The table lists the maximum atomic spin moment and maximum gap near the Fermi level of 8 point defects in crystals that contain vanadium, as calculated with r2SCAN+D3(BJ)-ATM in the unnamed code.

```
crystal	crystal structure	defect	max. spin moment of an atom (μB)	max. gap near the Fermi level (eV)
Na3VO4	I-42m	Zr-doped, cell of 32 atoms	0.20	4.209
BiVO4	I4_1/amd	P-doped, cell of 36 atoms	0.43	1.002
VCu3S4	P-43m	Mo-doped, cell of 32 atoms	0.44	1.022
TaVO5	P2_1/m	5% N	0.51	0.689
LaVO4	P2_1/c	Ti-doped, cell of 24 atoms	0.62	2.891
Sr3V2O8	R-3m	Lu-doped, cell of 26 atoms	0.72	3.513
VClO	Pmmn	Ar interstitial, +1.5% biaxial strain in the (001) plane, cell of 25 atoms	1.56	0.267
Ca2VO3	C2/m	O vacancy (next to 3 Ca and 3 V), cell of 47 atoms	2.32	1.441
```

With 4.209 eV, the maximum gap near the Fermi level of Zr-doped Na3VO4 is the largest in the table. That of the Ar interstitial in VClO, 0.267 eV, is the smallest. The maximum gap near the Fermi level shows no clear dependence on the maximum atomic spin moment among these crystals.